Minimum optical phonon frequencies for a set of crystals that contain tellurium

Calculations with Stillinger-Weber in LAMMPS gave the minimum optical phonon frequencies of 8 crystals that contain tellurium, which are listed here. Unlike the other columns, the mean atomic mass follows directly from the formula.

| crystal | structure | min. optical phonon at Γ (cm⁻¹) | mean atomic mass (u) |
|---|---|---|---|
| Zn4Te3Se | P-43m | 89.1 | 90.41 |
| Cd6TeS5 | P31m | 84.5 | 80.20 |
| ZnHgTeSe | Pmm2 | 79.3 | 118.14 |
| ZnCdTe2 | P-4m2 | 76.5 | 108.25 |
| Cd6Te5Se | Cm | 55.9 | 115.95 |
| Hg4Te2SeS | P-42m | 53.6 | 146.07 |
| Zn5Te4Se | I-4m2 | 46.9 | 91.63 |
| Hg6Te4SeS | C222 | 45.8 | 152.08 |

The highest minimum optical phonon frequency in the table belongs to Zn4Te3Se, at 89.1 cm⁻¹. The lowest minimum optical phonon frequency belongs to Hg6Te4SeS, at 45.8 cm⁻¹. The mean atomic mass is mostly lower where the minimum optical phonon frequency is higher, though not in every case. The tendency does not hold for ZnHgTeSe and Zn5Te4Se. The minimum optical phonon frequency of ZnHgTeSe is higher, 79.3 cm⁻¹ against 46.9 cm⁻¹, but its mean atomic mass, 118.14 u, is higher than that of Zn5Te4Se, 91.63 u.